Calculated band gap and mean nearest-neighbour distance for 15 crystals of three elements follow. Method: r2SCAN0, program: VASP 6.6.1.

| crystal | band gap (eV) | mean nearest-neighbour distance (Å) |
|---|---|---|
| ScAl3N4 (P-43m) | 5.53 | 1.925 |
| ScRhTe (half-Heusler) | 1.86 | 2.702 |
| CsNa2As (Heusler) | 2.32 | 3.317 |
| ScRhSe (half-Heusler) | 0.92 | 2.604 |
| NaScS2 (R-3m) | 3.71 | 2.656 |
| CdHg2Se3 (Cmc2_1) | 1.35 | 2.647 |
| CuBSe2 (I-42d) | 3.23 | 2.153 |
| CsNa2Bi (Heusler) | 1.59 | 3.526 |
| GaAgSe2 (P-4m2) | 1.93 | 2.475 |
| BaZrO3 (cubic perovskite) | 5.87 | 2.266 |
| ScRhS (half-Heusler) | 1.21 | 2.541 |
| Mg4SiGe (P4/mmm) | 1.16 | 2.739 |
| Hg2SeS (P-4m2) | 0.86 | 2.586 |
| InAgSe2 (I-42d) | 1.89 | 2.604 |
| KScS2 (R-3m) | 3.79 | 2.742 |

Of all entries, BaZrO3 shows the largest band gap (5.87 eV) and Hg2SeS the smallest (0.86 eV). No clear link between mean nearest-neighbour distance and band gap appears in these data. Mg4SiGe (2.739 Å) and KScS2 (2.742 Å) are close in mean nearest-neighbour distance, yet their band gap is 1.16 eV and 3.79 eV. In the series ScRhS 1.21 eV, ScRhSe 0.92 eV, ScRhTe 1.86 eV, band gap goes up at some steps and down at others. The 3 crystals that contain rhodium have a mean band gap of 1.33 eV. The others average 2.77 eV.